The table lists minimum direct gap and volume per atom for 10 crystals that contain rubidium. I calculated every value with MS2, running GPAW.

\begin{tabular}{lrrr}
\hline
crystal & structure & minimum direct gap (eV) & volume per atom (Å³) \\
\hline
RbI & rock salt & 4.5 & 51.1 \\
RbCl & P6\_3/mmc & 5.1 & 44.8 \\
Rb2Se & antifluorite & 2.6 & 43.3 \\
RbBr & rock salt & 5.0 & 41.7 \\
RbCl & rock salt & 5.6 & 36.0 \\
RbLaSe2 & R-3m & 2.9 & 34.0 \\
RbAuSe & Cmcm & 2.3 & 32.9 \\
RbF & P6\_3/mmc & 5.3 & 27.8 \\
RbH & rock salt & 3.5 & 27.1 \\
RbClO3 & R3m & 5.7 & 17.9 \\
\hline
\end{tabular}

I can't see any clear relation between the volume per atom and the minimum direct gap in this table.